Properties of crystals of space group Pbcn: lattice parameter c and formation energy

Calculated values of lattice parameter c and formation energy are given below for 11 crystals of space group Pbcn. All calculations were performed with PBEsol in VASP 6.6.1.

```
crystal	c (Å)	formation energy (eV/atom)
CaCl2	6.860	-2.45
W2C	5.189	-0.09
Ga2O3	5.125	-1.91
VS2	5.540	-0.89
Mo2C	5.177	-0.20
In2O3	5.615	-1.65
Y2S3	7.083	-2.09
LiInF4	4.998	-2.68
Ta2C	5.365	-0.62
Al2O3	4.949	-3.06
MgH2	4.889	-0.21
```

No consistent tendency links the lattice parameter c to the formation energy among the listed crystals. The formation energy increases steadily down the group in the series Al2O3 -3.06 eV/atom, Ga2O3 -1.91 eV/atom, In2O3 -1.65 eV/atom, in which only one element is varied.